We compute the volumes per atom of 6 crystals of space group C2/m that contain oxygen with SevenNet-0, using SevenNet, and collect the results in the table below. Unlike the other columns, the mean atomic mass is not a calculated result. It follows from the formula alone.

| crystal | volume per atom (Å³) | mean atomic mass (u) |
|---|---|---|
| Mg2ZnO3 | 9.81 | 27 |
| Y2Hf2O7 | 16.54 | 59 |
| Ga2O3 | 10.96 | 37 |
| HfSnO4 | 14.20 | 60 |
| La2LuAlO6 | 12.95 | 58 |
| Mg2Ti3O8 | 11.11 | 25 |

A higher mean atomic mass mostly goes with a larger volume per atom in this set. Compared with Mg2Ti3O8, Mg2ZnO3 has a higher mean atomic mass (27 u against 25 u), yet a smaller volume per atom (9.81 Å³ against 11.11 Å³), contrary to the trend.